Below are 12 films with (11-20) faces that contain sulfur with their mean nearest-neighbour distance, band gap, surface energy and electron affinity, as calculated using CP2K with LDA.

```
crystal             crystal structure   film  mean nearest-neighbour distance (Å)  band gap (eV)  surface energy (J/m²)  electron affinity (eV)
CdPbSeS(11-20)                    R3m  4.0 Å                               2.5617           1.61                    0.3                   3.653
Pb2SeS(11-20)                     R3m  4.2 Å                               2.6867           1.42                    0.3                   3.535
GeSnTeS(11-20)                    R3m  8.3 Å                               2.5560           0.67                    0.4                   4.245
SnPbTeS(11-20)                    R3m  8.6 Å                               2.7262           0.76                    0.4                   4.004
AlTlSeS(11-20)                    R3m  5.5 Å                               2.4603           1.86                    0.4                   3.650
Cd2SeS(11-20)                    P3m1  6.3 Å                               2.4949           1.85                    0.5                   4.199
Zn2SeS(11-20)                     R3m  3.9 Å                               2.2591           2.71                    0.5                   3.219
CdZnS2(11-20)                     R3m  7.9 Å                               2.3314           2.00                    0.5                   4.185
Zn3Cd2Se2S3(11-20)                R3m  5.9 Å                               2.3269           2.10                    0.5                   3.944
MgZnSeS(11-20)                   P3m1  6.1 Å                               2.3435           2.61                    0.5                   3.534
NaBiS2(11-20)                    R-3m  6.1 Å                               2.7411           0.32                    0.8                   4.308
Al2CS(11-20)                      R3m  6.9 Å                               1.9667           1.06                    1.5                   3.758
```

Crystals with a larger band gap mostly have a smaller mean nearest-neighbour distance, though not in every case. One exception: AlTlSeS(11-20) has the larger band gap (1.86 eV against 1.06 eV for Al2CS(11-20)), yet its mean nearest-neighbour distance (2.4603 Å) is larger than that of Al2CS(11-20) (1.9667 Å). The same break in the pattern appears for Pb2SeS(11-20) and GeSnTeS(11-20). Pb2SeS(11-20)'s band gap is larger, at 1.42 eV against 0.67 eV, whereas Pb2SeS(11-20)'s mean nearest-neighbour distance is larger, at 2.6867 Å against 2.5560 Å.